For 10 crystals of three elements, the band gaps come from calculations with PBE+D3(BJ) in CP2K. The table collects them. Before these calculations, the structures had been relaxed with PBE. The calculations do not give the mean atomic mass. It is derived from the formula of each crystal. With PBE+D3(BJ), calculated band gaps usually come out smaller than measured ones.

\begin{tabular}{lrr}
\hline
crystal & mean atomic mass (u) & band gap (eV) \\
\hline
Ba3BiAs (P6\_3/mmc) & 139 & 0.000 \\
Ba3BiN (P6\_3/mmc) & 127 & 0.738 \\
Zn2AuSn2 (Ccc2) & 113 & 0.000 \\
CaHgAs (P-62m) & 105 & 0.000 \\
Li2AuBi (F-43m) & 105 & 0.000 \\
In2TeC (R3m) & 92 & 0.000 \\
Al3Ga2Sb5 (Cm) & 83 & 0.619 \\
Mg3SeS2 (P3m1) & 36 & 2.460 \\
AlGa2N3 (Cc) & 35 & 2.297 \\
CaCO3 (Ama2) & 20 & 4.599 \\
\hline
\end{tabular}

In general, a higher mean atomic mass goes with a smaller band gap. Ba3BiN and In2TeC break the tendency. With 127 u, Ba3BiN has a higher mean atomic mass than In2TeC, which has 92 u. Yet the band gap of Ba3BiN, 0.738 eV, is larger than that of In2TeC, 0.000 eV.